We calculated the shear modulus and bulk modulus of 14 crystals that contain scandium with SevenNet-l3i5, using SevenNet 0.13.0. The table collects the results. Unlike the other columns, the mean atomic mass is taken from the formula alone.

```
crystal      structure  mean atomic mass (u)  shear modulus (GPa)  bulk modulus (GPa)
Sc4AlGa3O12         R3                    30                79.64                 185
Sc6In2CN         Fm-3m                    53                55.18                  94
Ho3ScN4          Pm-3m                    74               117.22                 170
Sc3AlO6            R32                    26                83.23                 181
Sr4ScNbO8         C2/m                    44                63.70                 115
Sc4Ti3O12          R-3                    27                88.88                 177
YScIn2N4           P-1                    52                84.93                 164
Sc3InSi4O14         C2                    27                67.06                 157
ScZr4AlN2        P-6m2                    58                48.37                 139
ScAl5WO12           P1                    29                73.39                 178
YSc2GaN4          R-3m                    38                91.09                 183
ScAlO3              R3                    24                89.22                 160
Sc3CdC           Pm-3m                    52                45.60                  91
LuScF6            P2/m                    42                41.56                  95
```

The shear modulus ranges from 41.56 GPa for LuScF6 up to 117.22 GPa for Ho3ScN4. Crystals with a higher bulk modulus mostly have a higher shear modulus too. Sc4AlGa3O12 and Ho3ScN4 go against this. Sc4AlGa3O12 has the higher bulk modulus, 185 GPa to 170 GPa, while its shear modulus of 79.64 GPa is lower than the 117.22 GPa of Ho3ScN4. Whether all of these crystals can be made is not something these calculations show. Some are known only on paper.